### Crystals that contain barium: band gaps

The following table collects band gaps for 11 crystals that contain barium. These are calculated values, obtained with HSE06 using VASP 6.6.1. The crystal structures were relaxed beforehand with LDA, a different method from the one used for these values. The mean atomic mass in the table is not a result of the calculations. It follows directly from the formula.

```
crystal                 band gap (eV)  mean atomic mass (u)
BaTiV2O8 (I-4m2)                2.902                 34.59
BaCaTi2O6 (P4/mmm)              3.348                 36.91
Ba2SrCaTi4O12 (I4/mmm)          3.288                 39.29
BaTiO3 (R3m)                    3.602                 46.64
Ba2ZrTiO6 (Fm-3m)               3.954                 50.97
Ba2HfTiO6 (P4/mmm)              3.375                 59.70
BaCaHf2O6 (P4/mmm)              5.230                 63.04
Ba4Hf2TiPbO12 (I4/mmm)          3.646                 67.67
BaBiClO2 (Cmcm)                 4.485                 82.75
Ba6GeSnO2 (P4/mmm)              0.000                104.73
Ba6PtSnO2 (P4/mmm)              0.000                116.98
```

The band gap and the mean atomic mass seem to vary independently of each other in this table.